### Table of maximum zone-centre phonon frequency without LO shift and bulk modulus for crystals that contain lutetium

For 9 crystals that contain lutetium we give the maximum zone-centre phonon frequency without LO shift and bulk modulus. All values were computed with SevenNet-0 using SevenNet 0.13.0.

```
crystal,structure,"max. phonon at Γ, no LO shift (cm⁻¹)",bulk modulus (GPa)
LuTaO4,Cmmm,768,176.60
Lu2YN3,Immm,481,156.94
LaLuSc2O6,P-3m1,717,150.68
LaLu2BiO6,P-3m1,557,136.39
LuTaS4,P-4m2,374,111.17
LuVGe4,F222,214,88.57
LuTaSe4,P-4m2,225,76.69
Lu4PClO4,C2/m,556,68.43
CaLuAl4Ge4,P2/m,274,60.91
```

At 176.60 GPa, the bulk modulus of LuTaO4 is the highest in the table. That of CaLuAl4Ge4, 60.91 GPa, is the lowest. Where the maximum zone-centre phonon frequency without LO shift is higher, the bulk modulus is mostly higher too. The tendency does not hold for LaLu2BiO6 and Lu2YN3. Although LaLu2BiO6 has the higher maximum zone-centre phonon frequency without LO shift of the two (557 cm⁻¹, 481 cm⁻¹), its bulk modulus of 136.39 GPa is lower than the 156.94 GPa of Lu2YN3. With almost equal maximum zone-centre phonon frequencies without LO shift, 557 cm⁻¹ for LaLu2BiO6 and 556 cm⁻¹ for Lu4PClO4, the two still differ clearly in bulk modulus (136.39 GPa, 68.43 GPa).